## Elastic constant C44, elastic constant C33 and shear modulus across elemental crystals, as calculated

The elastic constant C44, elastic constant C33 and shear modulus shown for these 7 elemental crystals are calculated values, obtained with optB86b-vdW in VASP.

```
crystal  structure  C44 (GPa)  C33 (GPa)  shear modulus (GPa)
Sn        P6_3/mmc      17.00      84.46                   21
Ge          I4/mmm      31.94     116.04                   29
Ge        P6_3/mmc      32.97     142.03                   41
Si          I4/mmm      49.60     185.22                   46
Pd             hcp      29.44     279.27                   39
Ru             hcp     197.63     682.43                  208
Os             hcp     258.22     848.90                  266
```

- Crystals with a higher shear modulus tend to have a higher elastic constant C44 as well.
- One pair that goes against it is Pd and Ge (I4/mmm). Although Pd has the higher shear modulus, 39 GPa compared with 29 GPa, its elastic constant C44 of 29.44 GPa is lower than the 31.94 GPa of Ge (I4/mmm).
- No other crystal in the table reaches the shear modulus of Os, 266 GPa, and none falls below that of Sn, 21 GPa.